# Values of density, mean nearest-neighbour distance and formation energy for crystals of space group P3m1

Listed here are the density, mean nearest-neighbour distance and formation energy of 7 crystals of space group P3m1. Each value was computed with PET-OMat-S in UPET.

| crystal | density (g/cm³) | mean nearest-neighbour distance (Å) | formation energy (eV/atom) |
|---|---|---|---|
| AlIn2P3 | 4.0 | 2.4722 | -0.34 |
| Hg5PbS6 | 6.8 | 2.6134 | -0.16 |
| SnPb7 | 7.6 | 3.0112 | 0.26 |
| ZnCuS2 | 4.2 | 2.2976 | -0.46 |
| In4CoCu3 | 7.8 | 2.6983 | 0.27 |
| Ni5Ru3Si2Ge2 | 9.0 | 2.4215 | -0.29 |
| CoPd3Te2S2 | 7.9 | 2.5796 | -0.19 |

Of these crystals, In4CoCu3 has the highest formation energy, at 0.27 eV/atom. ZnCuS2 has the lowest formation energy, at -0.46 eV/atom. In general, the higher the formation energy, the larger the mean nearest-neighbour distance. Not every pair fits. For In4CoCu3 the formation energy is 0.27 eV/atom, for SnPb7 it is 0.26 eV/atom, so In4CoCu3 has the higher formation energy. Its mean nearest-neighbour distance, 2.6983 Å, is still smaller than that of SnPb7, 3.0112 Å. Of these crystals, 3 contain sulfur. Their mean formation energy is -0.27 eV/atom, against -0.02 eV/atom for the others.